**Table of minimum direct gaps for crystals that contain sulfur**

For 7 crystals that contain sulfur, the minimum direct gaps were calculated with HISS using the unnamed code. The values are given below. Structural relaxation was done separately with rVV10, and the relaxed structures were used as input. The mean atomic mass in the table is not a result of the calculations but follows directly from the formula.

| crystal | mean atomic mass (u) | minimum direct gap (eV) |
|---|---|---|
| AsTeS2 (P1) | 66.7 | 1.4 |
| BiTeS2 (C2) | 100.2 | 1.5 |
| ZrS2 (R-3m) | 51.8 | 2.8 |
| SbTeS2 (P1) | 78.4 | 1.2 |
| In2SiS3 (P-1) | 59.0 | 2.6 |
| SnS2 (R-3m) | 60.9 | 2.5 |
| PTeS2 (P1) | 55.7 | 1.9 |

Where a crystal has a larger minimum direct gap than another, its mean atomic mass is in most cases lower. An exception is found for BiTeS2 and AsTeS2: BiTeS2 has the larger minimum direct gap of the two (1.5 eV against 1.4 eV), yet its mean atomic mass is higher (100.2 u against 66.7 u).